What follows is a table of 13 point defects in crystals that contain aluminium with their maximum atomic spin moment, change in volume per atom and maximum gap near the Fermi level, each value calculated with PBEsol in the unnamed plane-wave code.

| crystal | crystal structure | defect | max. spin moment of an atom (μB) | change in volume (%) | max. gap near the Fermi level (eV) |
|---|---|---|---|---|---|
| Sc2AlInO6 | R3 | Ti-doped, cell of 40 atoms | 0.618 | −0.4 | 3.74 |
| AlGa2InO6 | Cm | Co-doped, cell of 30 atoms | 2.605 | 0.1 | 0.66 |
| ZnAlInO4 | Imma | Cd-doped, cell of 28 atoms | 0.133 | 0.1 | 1.67 |
| MgAl2O4 | Cmcm | Zn-doped, cell of 70 atoms | 0.233 | 0.7 | 4.87 |
| AlN | wurtzite | 6.25% C | 0.324 | 1.1 | 3.42 |
| Sr2TaAlO6 | Fm-3m | Zn-doped, cell of 40 atoms | 0.171 | 1.3 | 3.49 |
| YAl2InN4 | P-42m | 12.5% C | 0.437 | 1.4 | 0.66 |
| YAlO3 | R32 | 16.7% N | 0.526 | 2.1 | 2.81 |
| Al2O3 | R-3c | Hg-doped, cell of 70 atoms | 0.200 | 2.1 | 4.12 |
| Li2AlGaO4 | C222_1 | 25% Ti | 0.442 | 2.2 | 3.79 |
| Al2GaAsP2 | I-4m2 | 10% Pb | 0.109 | 2.6 | 1.05 |
| AlGaO3 | Cm | Pb-doped, cell of 30 atoms | 0.137 | 4.7 | 1.73 |
| ZnAlNO | Pmc2_1 | As-doped, cell of 32 atoms | 0.256 | 4.9 | 0.64 |

The largest maximum gap near the Fermi level belongs to Zn-doped MgAl2O4 and the smallest maximum gap near the Fermi level belongs to As-doped ZnAlNO, with values of 4.87 eV and 0.64 eV. The maximum gap near the Fermi level and the change in volume per atom do not seem to be connected in any obvious way here.